Calculations with PBEsol in GPAW gave the mean nearest-neighbour distance and band gap shown here for 8 crystals that contain strontium. Mean atomic masses are taken from the formulas, not from the calculations.

| crystal | mean nearest-neighbour distance (Å) | band gap (eV) | mean atomic mass (u) |
|---|---|---|---|
| CsSrCl3 (Cm) | 2.9776 | 5.003 | 65.4 |
| SrCaZr2O6 (Imm2) | 2.1416 | 3.715 | 40.6 |
| BaSrZr2O6 (Imm2) | 2.1898 | 3.489 | 50.3 |
| Sr2BrN (R-3m) | 2.7649 | 1.862 | 67.3 |
| SrAsNO2 (P4/mmm) | 2.0711 | 0.000 | 41.7 |
| SrLi2Ga (R-3m) | 2.8335 | 0.000 | 42.8 |
| Ba3SrBiSb (Imm2) | 3.5197 | 0.000 | 138.4 |
| RbSrFe4As4 (C2/m) | 2.4945 | 0.000 | 69.6 |

SrAsNO2 has the smallest mean nearest-neighbour distance in the table, at 2.0711 Å. The largest mean nearest-neighbour distance, 3.5197 Å, is found for Ba3SrBiSb. The table shows a tendency for the mean atomic mass to be higher in crystals whose mean nearest-neighbour distance is larger. An exception is CsSrCl3: its mean nearest-neighbour distance is larger than that of RbSrFe4As4 (2.9776 Å against 2.4945 Å), but its mean atomic mass is lower (65.4 u against 69.6 u).

Calculated with PBEsol, band gaps usually come out below the measured values. Some of these crystals exist only on paper, and calculations of this kind do not show which of them can be made.